This table covers 15 crystals that contain bismuth. For each, the volume per atom and formation energy were computed with r2SCAN+D3(BJ). GPAW 26.7.0 was used.

```
crystal	structure	volume per atom (Å³)	formation energy (eV/atom)
LiBiF4	R-3m	13.5	-2.63
Hg3Bi2S2Cl8	C2/m	26.6	-0.95
BiSCl	Pnma	25.7	-0.86
In5BiS9	Cm	23.1	-0.77
In5BiSe9	Cm	26.2	-0.64
GaBiTeSe2	P3m1	26.9	-0.35
BiSbSe3	R3m	28.0	-0.35
Bi2TeSe2	R-3m	30.7	-0.35
Bi4SeS	P-3m1	30.0	-0.19
GeBiTe3	R-3	33.8	-0.19
SnBiBr	P3m1	33.8	-0.19
Bi8TeSe3	P3m1	31.8	-0.16
CsMgBiH6	P3m1	19.1	0.07
BiI	P6_3/mmc	46.2	0.37
BiI	zinc blende	51.9	0.53
```

Crystals with a higher formation energy mostly have a larger volume per atom as well. This is a tendency, not a strict rule. One exception is CsMgBiH6 compared with BiSbSe3: CsMgBiH6 has the higher formation energy of the two (0.07 eV/atom against -0.35 eV/atom), yet its volume per atom is smaller (19.1 Å³ against 28.0 Å³).